Crystals of space group P3m1: density, formation energy and volume per atom

The density, formation energy and volume per atom shown below were computed for 10 crystals of space group P3m1 using PBEsol in GPAW. The mean atomic mass simply reflects the formula of each crystal and is not a calculated result.

```
crystal      density (g/cm³)  mean atomic mass (u)  formation energy (eV/atom)  volume per atom (Å³)
TaVWC3                 12.44                  75.3                       -0.32                 10.05
Zr2HfCN2                9.28                  66.8                       -1.65                 11.96
Ta3Ga2Mo3C4            11.26                  84.8                       -0.44                 12.52
TiMoSeS                 6.97                  63.7                       -0.84                 15.18
InAgAuPd3              12.68                 123.2                       -0.31                 16.13
Ge3Sn5C4                6.32                  71.6                        0.59                 18.83
BeHg2SeS2               6.81                  92.2                       -0.36                 22.50
Si4Ge3Sn5               4.84                  77.0                        0.13                 26.41
In3As2P                 5.36                  87.5                       -0.20                 27.12
ZnCdHgTe3               6.59                 126.9                       -0.30                 31.99
```

Crystals with a larger volume per atom tend to have a lower density. Among the departures from this tendency is InAgAuPd3. Its volume per atom of 16.13 Å³ exceeds the 11.96 Å³ of Zr2HfCN2, whereas its density (12.68 g/cm³) is higher than the 9.28 g/cm³ found for Zr2HfCN2. Although InAgAuPd3 has the larger volume per atom, it is the denser of the two because its atoms are heavier on average, 123.2 u against 66.8 u for Zr2HfCN2. Since density is the mean atomic mass divided by the volume per atom, this difference in mass accounts for the result.

A calculation of this type cannot tell us whether each crystal is possible to make. Some of those listed have only been described on paper.